In this example, 9 point defects in crystals that contain fluorine are compared. Their maximum gap near the Fermi level and maximum atomic spin moment were calculated with LDA, using GPAW 26.7.0.

```
crystal     crystal structure                                      defect  max. gap near the Fermi level (eV)  max. spin moment of an atom (μB)
CaF2                 fluorite            F interstitial, cell of 25 atoms                               7.224                              0.35
H4NF                   P6_3mc                                     12.5% O                               4.447                              0.44
BaCaCl2F2                P4mm                                     12.5% S                               3.736                              0.38
TiTl4SnF12              P-3m1                  Pb-doped, cell of 36 atoms                               2.592                              0.28
RbMnF3       cubic perovskite                  Ga-doped, cell of 40 atoms                               0.967                              4.31
VF4                         –           Sc-doped, sheet, cell of 20 atoms                               0.599                              0.76
Na2FeCoF6                C2/m  F vacancy (next to 2 Co), cell of 29 atoms                               0.360                              3.65
NiPtF6                    R-3                Pt vacancy, cell of 31 atoms                               0.247                              1.59
AgAuF4                 I4/mcm                                     12.5% O                               0.213                              0.23
```

The smallest maximum gap near the Fermi level in this set, 0.213 eV, belongs to AgAuF4 with 12.5% O, and the largest maximum gap near the Fermi level, 7.224 eV, belongs to the F interstitial in CaF2. From these values, no clear connection between maximum gap near the Fermi level and maximum atomic spin moment can be drawn.